# Results for vanadium-doped crystals: calculated gap between filled and empty levels and distance to the site's neighbours

For each of 11 vanadium-doped crystals, the gap between filled and empty levels and distance to the site's neighbours given in the table were obtained from r2SCAN calculations carried out with the unnamed code.

```
crystal     crystal structure                            defect  gap between filled and empty levels (eV)  mean distance to neighbours (Å)
Ti2GaPt2Sb              I-42d         V-doped, cell of 24 atoms                                      0.33                           2.8730
SrTiO3                 I4/mcm         V-doped, cell of 40 atoms                                      0.17                           2.7060
GaCuSe2                 I-42d         V-doped, cell of 40 atoms                                      0.00                           2.5149
Ag2WSe4                     –  V-doped, sheet, cell of 28 atoms                                      0.00                           2.3165
ZrO2                   P2_1/c         V-doped, cell of 24 atoms                                      1.13                           2.1291
Ba2ZrO4                I4/mmm         V-doped, cell of 35 atoms                                      1.12                           1.9752
MgTi2O5                  Cmcm         V-doped, cell of 48 atoms                                      1.21                           1.9577
CaTiGeO5                 C2/c         V-doped, cell of 32 atoms                                      1.17                           1.9481
LiNbO3                    R3c         V-doped, cell of 40 atoms                                      3.26                           1.9354
LiTaO3                    R3c         V-doped, cell of 70 atoms                                      3.15                           1.9220
ZnGeN2                 Pna2_1         V-doped, cell of 32 atoms                                      0.74                           1.8817
```

- The mean gap between filled and empty levels is 1.60 eV for the 7 entries that contain oxygen and 0.27 eV for all other entries.
- In the majority of cases, the crystals of larger gap between filled and empty levels are those of smaller distance to the site's neighbours.
- V-doped MgTi2O5 and V-doped ZnGeN2 go against this tendency. V-doped MgTi2O5 has the larger gap between filled and empty levels of the two (1.21 eV against 0.74 eV). Yet its distance to the site's neighbours is larger: 1.9577 Å against 1.8817 Å.